### Calculated band gap, ionisation energy and electron affinity of films with (110) faces

The table gives band gap, ionisation energy and electron affinity for 11 films with (110) faces, calculated with HSEsol in VASP 6.6.1. Relaxation of the structures was done first, with PBEsol.

| crystal | crystal structure | film | band gap (eV) | ionisation energy (eV) | electron affinity (eV) |
|---|---|---|---|---|---|
| Hg2TeSe(110) | Pmc2_1 | 11.6 Å | 0.9 | 5.579 | 4.661 |
| InCuSe2(110) | I-42d | 6.1 Å | 1.4 | 5.865 | 4.447 |
| ZnSnSb2(110) | I-42d | 4.4 Å | 1.0 | 5.221 | 4.235 |
| HgTe(110) | zinc blende | 6.9 Å | 1.4 | 5.347 | 3.970 |
| InAs(110) | – | 9 Å, As at the surface | 1.5 | 5.351 | 3.871 |
| GaAs(110) | zinc blende | 8.0 Å | 1.6 | 5.423 | 3.813 |
| AlSb(110) | zinc blende | 4.4 Å | 2.0 | 5.651 | 3.623 |
| PbSe(110) | rock salt | 8.6 Å | 1.6 | 5.120 | 3.534 |
| PbS(110) | rock salt | 8.3 Å | 1.9 | 5.104 | 3.200 |
| BaTe(110) | rock salt | 9.8 Å | 2.2 | 4.551 | 2.372 |
| ScAlN2(110) | P4/mmm | 6.4 Å | 2.4 | 4.305 | 1.950 |

On the whole, the ionisation energy is higher where the electron affinity is larger. One exception: ZnSnSb2(110) has a larger electron affinity than AlSb(110), 4.235 eV against 3.623 eV, but a lower ionisation energy, 5.221 eV against 5.651 eV.